**Calculated formation energy, volume per atom and net spin moment per atom for crystals of space group Cm**

This table covers 9 crystals of space group Cm. The columns give formation energy, volume per atom and net spin moment per atom, calculated with PBE using VASP 6.6.1. No calculation was needed for the mean atomic mass. The formula gives it.

```
crystal       formation energy (eV/atom)  volume per atom (Å³)  net moment per atom (μB)  mean atomic mass (u)
V5W5Si6                            -0.39                 13.95                     0.000                 83.90
MnFePt                             -0.02                 13.29                     0.000                101.95
Cr8Si13Ge                          -0.18                 12.89                     0.069                 38.80
Mn2Al10Ga2Tc                       -0.22                 14.99                     0.100                 41.08
Hf2Ta3CrC6                         -0.61                 11.34                     0.158                 85.32
ZrNb2CrN4                          -0.91                 10.79                     0.198                 48.13
MnZnCd2Se4                         -0.58                 27.13                     0.625                 82.63
CoNi4Cu                             0.04                 11.08                     0.675                 59.54
MgMnS2                             -0.85                 18.00                     1.250                 35.84
```

In these data, the mean atomic mass does not follow the volume per atom in any clear way. The mean volume per atom is 18.35 Å³ among the 4 crystals that contain manganese. It is 12.01 Å³ among the others.